For 8 films with (11-20) faces, we calculated the work function and net spin moment per atom with LDA, using GPAW 26.7.0. The results are collected in the following table. The structures used here come from an earlier relaxation with PBE.

| crystal | crystal structure | film | work function (eV) | net moment per atom (μB) |
|---|---|---|---|---|
| FeCo(11-20) | R-3m | 8.9 Å | 3.8 | 2.1 |
| AlCo(11-20) | R-3m | 5.4 Å | 4.4 | 0.4 |
| CoAg(11-20) | – | 8 Å, Ag at the surface | 4.5 | 0.9 |
| Co3Ag2Ru(11-20) | – | 8 Å, Ru at the surface | 4.6 | 1.3 |
| Co3Ag2Pd(11-20) | – | 8 Å, Pd at the surface | 4.8 | 0.9 |
| Co3Ag2Rh(11-20) | – | 8 Å, Rh at the surface | 4.8 | 1.1 |
| MnTe(11-20) | NiAs type | 8.4 Å | 4.9 | 2.1 |
| TiMnSb2(11-20) | P-3m1 | 4.0 Å | 5.1 | 1.1 |

In this table, the net spin moment per atom and the work function show no clear relation.